The table below gives the surface energy, electron affinity and ionisation energy of 12 films with (001) faces that contain selenium. All values were obtained from PBEsol calculations carried out in Quantum ESPRESSO.

| crystal | crystal structure | film | surface energy (J/m²) | electron affinity (eV) | ionisation energy (eV) |
|---|---|---|---|---|---|
| OsSe2(001) | Pa-3 | 5.9 Å | 1.325 | 4.6 | 4.8 |
| Co2GeSeS2(001) | P2_1 | 16.6 Å | 0.923 | 4.9 | 5.1 |
| PdPtSe4(001) | P2_1/c | 11.8 Å | 0.637 | 4.5 | 4.7 |
| PdSbSe(001) | P2_13 | 6.3 Å | 0.626 | 4.7 | 4.8 |
| Pb3Se2S(001) | Immm | 19.2 Å | 0.442 | 4.3 | 4.5 |
| CaSe(001) | rock salt | 11.8 Å | 0.433 | 2.8 | 4.8 |
| Pb3SeS2(001) | Immm | 12.7 Å | 0.422 | 3.6 | 4.5 |
| CaSeO4(001) | I4_1/a | 5.8 Å | 0.406 | 3.9 | 7.6 |
| PbSe(001) | rock salt | 15.3 Å | 0.263 | 3.9 | 4.4 |
| CdSe2O5(001) | C2/c | 7.8 Å | 0.215 | 3.5 | 6.6 |
| Cs2Se(001) | Pnma | 21.4 Å | 0.180 | 1.2 | 2.9 |
| BiSeCl(001) | Pnma | 15.0 Å | 0.101 | 4.3 | 6.0 |

In general, the surface energy tends to be higher where the electron affinity is larger. BiSeCl(001) and CaSe(001) depart from this pattern: with 4.3 eV against 2.8 eV, BiSeCl(001) has the larger electron affinity, yet its surface energy of 0.101 J/m² is lower than the 0.433 J/m² found for CaSe(001).